The table lists the maximum atomic spin moment, volume per atom, degree of spin polarisation near the Fermi level and formation energy of 9 crystals of space group I4/mmm, calculated with PBE in VASP.

```
crystal     max. spin moment of an atom (μB)  volume per atom (Å³)  degree of spin polarisation (%)  formation energy (eV/atom)
CaMnPb2                                 3.73                  27.1                             29.8                       -0.03
NdFe2Sb2                                3.27                  21.6                             62.6                       -0.28
Fe3Pt2                                  2.82                  13.5                             40.1                       -0.10
FeCo2Ni2                                2.58                  11.1                             70.6                        0.01
ScFe5Sn2C2                              1.84                  13.0                             14.6                        0.00
TmNi2B2C                                1.42                  10.8                             78.2                       -0.48
MgFe2B2                                 1.31                  10.0                             41.0                       -0.19
Ce2CoO4                                 1.30                  12.8                             79.5                       -2.56
Al2Co2Cu                                1.23                  12.3                             54.2                       -0.26
```

The largest maximum atomic spin moment in the table belongs to CaMnPb2, at 3.73 μB, and the smallest maximum atomic spin moment to Al2Co2Cu, at 1.23 μB. The volume per atom mostly increases with the maximum atomic spin moment, so a larger maximum atomic spin moment usually means a larger volume per atom. The tendency does not hold for FeCo2Ni2 and Ce2CoO4. Although FeCo2Ni2 has a larger maximum atomic spin moment, 2.58 μB compared with 1.30 μB, its volume per atom of 11.1 Å³ is smaller than the 12.8 Å³ of Ce2CoO4.